### Computed mean nearest-neighbour distance, formation energy, density and minimum direct gap of selected crystals that contain bromine

Below are the mean nearest-neighbour distance, formation energy, density and minimum direct gap of 6 crystals that contain bromine. All values were calculated with PBE+D3 in VASP.

| crystal | structure | mean nearest-neighbour distance (Å) | formation energy (eV/atom) | density (g/cm³) | minimum direct gap (eV) |
|---|---|---|---|---|---|
| Cs2Sn2Br3Cl3 | P-4m2 | 3.0667 | -1.5586 | 3.80 | 0.6 |
| Cs2Sn2Br3Cl3 | Pmmm | 3.0584 | -1.5612 | 3.80 | 0.5 |
| Cs2Sn2Br3Cl3 | P4mm | 3.0534 | -1.5603 | 3.80 | 0.5 |
| SrPbAsBr | Pmm2 | 2.8733 | -0.8813 | 4.34 | 1.1 |
| CdBr2 | R-3m | 2.8051 | -1.0466 | 5.11 | 2.9 |
| SnH5CBr3N2 | Amm2 | 1.6387 | -0.5625 | 3.15 | 0.8 |

The formation energy and the minimum direct gap tend to rise together: a higher formation energy usually goes with a larger minimum direct gap. The tendency does not hold for SnH5CBr3N2 and CdBr2. Although the formation energy of SnH5CBr3N2 is higher (-0.5625 eV/atom against -1.0466 eV/atom), its minimum direct gap is smaller (0.8 eV against 2.9 eV). Grouping the crystals shows that the 3 which contain chlorine reach a mean minimum direct gap of 0.5 eV, against 1.6 eV for the others.